**Crystals of space group C2/m: maximum atomic spin moment and formation energy**

The table below contains 10 crystals of space group C2/m. For each of them it gives the maximum atomic spin moment and formation energy, which were calculated with PBEsol using VASP.

| crystal | max. spin moment of an atom (μB) | formation energy (eV/atom) |
|---|---|---|
| TiV3O8 | 1.0 | -2.62 |
| V2CoO6 | 2.4 | -2.02 |
| LiInCo2O4 | 2.5 | -1.20 |
| CrAgS2 | 2.6 | -0.49 |
| NaScMn4As4 | 1.9 | -0.38 |
| Mn2ZnNi4Ge | 3.2 | -0.22 |
| Fe5Pt2 | 2.7 | 0.00 |
| Fe5Ni | 2.5 | 0.04 |
| MnFe2Co2 | 2.4 | 0.06 |
| Co2Rh | 1.7 | 0.08 |

The largest maximum atomic spin moment in the table belongs to Mn2ZnNi4Ge, at 3.2 μB. The smallest belongs to TiV3O8, at 1.0 μB. Comparing the maximum atomic spin moment with the formation energy across the table, no clear pattern appears.